Calculated values of the density of states near the Fermi level and maximum zone-centre phonon frequency without LO shift are given below for 13 crystals that contain aluminium. They were obtained with PBEsol, using GPAW 26.7.0.

| crystal | DOS within 0.2 eV of the Fermi level (states/eV per atom) | max. phonon at Γ, no LO shift (cm⁻¹) |
|---|---|---|
| TiTaAl2 (Pmmm) | 0.632 | 320 |
| TiAl5Cu (P4/mmm) | 0.591 | 351 |
| AlCoNiRu (F-43m) | 1.014 | 348 |
| Al2CuPt (P-3m1) | 0.407 | 276 |
| NbMn2Al (Heusler) | 0.752 | 349 |
| AlPt (CsCl type) | 0.329 | 226 |
| Li2AlAg (F-43m) | 0.321 | 405 |
| AlInSbAs (Pmm2) | 0.397 | 323 |
| TaAlCuPt (F-43m) | 0.494 | 257 |
| AlNiRh (P3m1) | 0.596 | 389 |
| Hf3AlC (Pm-3m) | 0.481 | 635 |
| TaAl3 (I4/mmm) | 0.159 | 360 |
| Al2CuAu (P-3m1) | 0.383 | 271 |

Among the crystals listed, AlCoNiRu has the highest density of states near the Fermi level, at 1.014 states/eV per atom, whereas the lowest density of states near the Fermi level, 0.159 states/eV per atom, belongs to TaAl3. The density of states near the Fermi level and the maximum zone-centre phonon frequency without LO shift do not appear to be related in any clear way for the crystals listed here.